The table below lists the density of states near the Fermi level, change in volume per atom, distance to the site's neighbours and maximum atomic spin moment of 11 point defects in crystals that contain cobalt, all calculated with PBEsol in the unnamed plane-wave code.

```
crystal    crystal structure                                            defect  DOS within 0.4 eV of the Fermi level (states/eV per atom)  change in volume (%)  mean distance to neighbours (Å)  max. spin moment of an atom (μB)
Ga4FeCo3              P4/mmm                                          6.25% Al                                                      0.687                -0.087                            2.473                              0.20
CoSi               CsCl type                                          12.5% Zn                                                      0.760                 3.278                            2.482                              0.00
Co3Ni4Cu3               P3m1                                          8.33% Pd                                                      0.952                 1.501                            2.511                              1.74
Co3Ir2                 P-6m2                                            25% Ni                                                      1.213                -2.843                            2.522                              1.72
CoRu                    P3m1                                            25% Fe                                                      1.126                -0.324                            2.554                              1.40
Co3Rh             Cu3Au type                        Au-doped, cell of 32 atoms                                                      1.337                 0.842                            2.564                              1.73
Co2CuAg                P-6m2                                          6.25% Au                                                      1.045                 1.531                            2.600                              1.76
CoCu3                   Cmcm                                          16.7% Au                                                      0.724                 7.151                            2.613                              1.66
CoRh                 WC type  12.5% Ni, +2% biaxial strain in the (0001) plane                                                      1.244                 0.004                            2.619                              1.97
CoNiPt2                 Cmmm                                          12.5% Fe                                                      1.252                 0.213                            2.642                              2.99
GdCo5                 P6/mmm                        Lu-doped, cell of 36 atoms                                                      1.462                -0.477                            2.971                              6.77
```

Moving to entries with a larger maximum atomic spin moment, one usually finds that the density of states near the Fermi level is higher as well. One deviation concerns Co3Ni4Cu3 with 8.33% Pd and Co3Ir2 with 25% Ni, where the maximum atomic spin moment is larger for Co3Ni4Cu3 with 8.33% Pd (1.74 μB, compared with 1.72 μB for Co3Ir2 with 25% Ni) but the density of states near the Fermi level of Co3Ni4Cu3 with 8.33% Pd (0.952 states/eV per atom) is lower than that of Co3Ir2 with 25% Ni (1.213 states/eV per atom). A mean density of states near the Fermi level of 0.907 states/eV per atom is found for the 3 entries that contain copper, while the remaining entries give 1.135 states/eV per atom. At the upper end of the range of density of states near the Fermi level lies Lu-doped GdCo5 with 1.462 states/eV per atom, and at the lower end Ga4FeCo3 with 6.25% Al with 0.687 states/eV per atom.